**Minimum optical phonon frequency and volume per atom: crystals that contain platinum**

This table holds calculated minimum optical phonon frequency and volume per atom for 11 crystals that contain platinum. The method is SevenNet-l3i5, and the program is SevenNet.

| crystal | structure | min. optical phonon at Γ (cm⁻¹) | volume per atom (Å³) |
|---|---|---|---|
| Pt2SiGe | Pmma | -46 | 15.483 |
| FePtSb | P-62m | -32 | 16.739 |
| Pt8Si5Ge3 | Pm | -30 | 16.056 |
| Fe3Co10Pt | P3m1 | 34 | 11.144 |
| InCuPtSn | F-43m | 35 | 18.421 |
| MgZnPt | Imma | 37 | 16.626 |
| SrZnPt | Ima2 | 59 | 22.632 |
| CoPtB2 | Pmn2_1 | 71 | 9.640 |
| Ni9PdPt2 | P4/mmm | 73 | 12.155 |
| Al4CoNi2Pt | I4/mmm | 79 | 12.727 |
| PtP2 | C2/c | 84 | 17.483 |

The minimum optical phonon frequency ranges from -46 cm⁻¹ for Pt2SiGe up to 84 cm⁻¹ for PtP2. Knowing the minimum optical phonon frequency of a crystal in this table tells us little about its volume per atom. The negative entries in the phonon table are not errors. They stand for imaginary frequencies, and an imaginary frequency means the structure is not stable in the form given.